Scope: 13 point defects in crystals that contain cobalt. Quantities: distance to the site's neighbours and change in volume per atom. All were calculated with PBE in VASP 6.6.1.

| crystal | crystal structure | defect | mean distance to neighbours (Å) | change in volume (%) |
|---|---|---|---|---|
| Sr2CoH6 | Fm-3m | Sb-doped, cell of 36 atoms | 2.830 | 4.03 |
| MnGaCo2 | Heusler | Cd-doped, cell of 32 atoms | 2.578 | 1.63 |
| CoNi3Si8 | Pm-3m | Ag-doped, cell of 24 atoms | 2.516 | 4.76 |
| Co4SiGe3 | R3 | 6.25% Zn, +1% biaxial strain in the (0001) plane | 2.679 | 1.17 |
| BaFeCoAs2 | I-4m2 | Mo-doped, cell of 25 atoms | 2.450 | 2.05 |
| CoGe | P2_13 | 25% Cu | 2.688 | 4.16 |
| TaNbCo4 | F-43m | Mn-doped, cell of 24 atoms | 2.364 | 0.51 |
| TaCo2 | cubic Laves | Nb-doped, cell of 24 atoms | 2.819 | 0.01 |
| Al2Co | P-3m1 | 25% Zn | 2.729 | 2.99 |
| Co2PdPtSi2 | P-4m2 | 25% Cu | 2.400 | 1.59 |
| CoP3 | Im-3 | 8.33% Te | 2.467 | 5.46 |
| CoNiSi4 | R-3m | Al-doped, cell of 24 atoms | 2.557 | 0.91 |
| Al4CoRu | R-3m | 25% Ge | 2.448 | 0.12 |

CoP3 with 8.33% Te has the largest change in volume per atom in the table, at 5.46 %. Nb-doped TaCo2 has the smallest, at 0.01 %. In this table the distance to the site's neighbours and the change in volume per atom show no clear relation. A similar distance to the site's neighbours does not mean a similar change in volume per atom. Mo-doped BaFeCoAs2 and CoP3 with 8.33% Te show 2.450 Å and 2.467 Å, but 2.05 % and 5.46 %.